Calculated values: elastic constant C44, bulk modulus and Debye temperature of crystals that contain yttrium

All values below are calculated results, not measurements: elastic constant C44, bulk modulus and Debye temperature of 16 crystals that contain yttrium, obtained with PET-MAD-S 1.6 using UPET 0.3.1.

```
crystal             C44 (GPa)  bulk modulus (GPa)  elastic Debye temperature (K)
Y2AlN3 (P-3m1)          110.7              177.03                            570
Y4GaN5 (R-3m)            91.8              157.83                            517
Y6AlGaC2 (Fm-3m)         61.5               87.09                            430
Y3AlP4 (Pm-3m)           34.8               80.48                            419
YPt2 (cubic Laves)       86.7              152.17                            280
BaYSe2F (P4/mmm)         18.5               57.96                            282
YAgS2 (P-42_1m)          31.0               70.41                            307
Y2Al5N7 (R-3m)          142.2              214.50                            824
Y6ZnGaC2 (Fm-3m)         51.0               85.11                            391
NaYTeSe (R3m)            20.1               33.98                            238
Y3InP4 (Pm-3m)           29.6               77.52                            361
YSc4N5 (I4/m)           153.3              178.89                            813
Y4P2S3 (P-43m)            6.7               54.38                            215
LaYP2 (P4/mmm)           41.1               77.55                            378
YS (rock salt)           21.3               93.30                            357
Y3CuN (Pm-3m)            47.7               84.74                            369
```

- Debye temperature ranges from 215 K for Y4P2S3 to 824 K for Y2Al5N7.
- Crystals with a higher Debye temperature tend to have a higher elastic constant C44 as well, though not without exceptions.
- Compare Y3AlP4 with YPt2: Debye temperature 419 K against 280 K, so Y3AlP4 has the higher Debye temperature. Its elastic constant C44, 34.8 GPa, is still lower than the 86.7 GPa of YPt2.
- Mean Debye temperature: 619 K for the 5 crystals that contain nitrogen, 333 K for the remaining ones.

Whether every crystal listed can be made is not something these calculations tell you. Some are known only as calculated structures.